Below are the transverse speed of sound and bulk modulus of 9 crystals that contain germanium. These were computed, not measured. We used PET-MAD-S 1.6 as run in UPET 0.3.1.

\begin{tabular}{lrrr}
\hline
crystal & structure & transverse speed of sound (km/s) & bulk modulus (GPa) \\
\hline
Si5Ge2C3 & P3m1 & 4.5 & 133 \\
W3Si4Ge2 & C2/m & 3.8 & 190 \\
Si3Ge2Sn & P3m1 & 3.1 & 69 \\
TiVGe2 & Pmmm & 2.7 & 128 \\
W2Ge3C5 & I-4m2 & 2.6 & 193 \\
GeO2 & P3\_121 & 2.5 & 39 \\
PtGe4 & Ccce & 2.2 & 92 \\
GeSnTeSe & P4/mmm & 2.2 & 47 \\
Li2ZnGeTe2Se2 & P1 & 1.8 & 32 \\
\hline
\end{tabular}

We saw a tendency in the table. Where the transverse speed of sound was higher, the bulk modulus was mostly higher too. The tendency failed for Si5Ge2C3 and W2Ge3C5. Si5Ge2C3 had a higher transverse speed of sound (4.5 km/s against 2.6 km/s). But its bulk modulus of 133 GPa was lower than the 193 GPa of W2Ge3C5. The 3 crystals that contain silicon had a mean transverse speed of sound of 3.8 km/s. The others averaged 2.3 km/s.